Using PET-MAD-S 1.6 as implemented in UPET, the transverse speed of sound and bulk modulus were calculated for 14 crystals that contain thorium. The results are shown below.

| crystal | transverse speed of sound (km/s) | bulk modulus (GPa) |
|---|---|---|
| ThVB4 (Cmmm) | 4.37 | 183 |
| ThTiB4 (Cmmm) | 4.49 | 179 |
| ThY3N4 (Pm-3m) | 3.76 | 146 |
| ThCu2Si2 (P4/nmm) | 2.25 | 118 |
| ThSc3As4 (Pm-3m) | 3.15 | 95 |
| ThGeSe (I4/mmm) | 2.50 | 90 |
| ThAs (CsCl type) | 1.17 | 84 |
| ThSn3 (Cu3Au type) | 1.50 | 78 |
| ThBi (CsCl type) | 1.08 | 67 |
| ThZn2 (P6/mmm) | 1.93 | 67 |
| Th2BrN2Cl (P2_1/m) | 2.25 | 64 |
| Th2BrN2Cl (P4mm) | 2.22 | 63 |
| Th3Y (Cu3Au type) | 1.51 | 40 |
| ThY (P4/mmm) | 1.64 | 33 |

The highest bulk modulus in the table is that of ThVB4, at 183 GPa. At the other end stands ThY, with 33 GPa. On the whole, a higher bulk modulus goes with a higher transverse speed of sound in this table. Check ThAs and Th2BrN2Cl (P4mm) for yourself. ThAs has the higher bulk modulus (84 GPa, against 63 GPa for Th2BrN2Cl (P4mm)), yet its transverse speed of sound (1.17 km/s) is lower than that of Th2BrN2Cl (P4mm) (2.22 km/s). Likewise, ThBi and ThY do not follow the tendency. For ThBi we find a bulk modulus of 67 GPa and a transverse speed of sound of 1.08 km/s, for ThY a bulk modulus of 33 GPa and a transverse speed of sound of 1.64 km/s. So ThBi has the higher bulk modulus, while its transverse speed of sound is lower.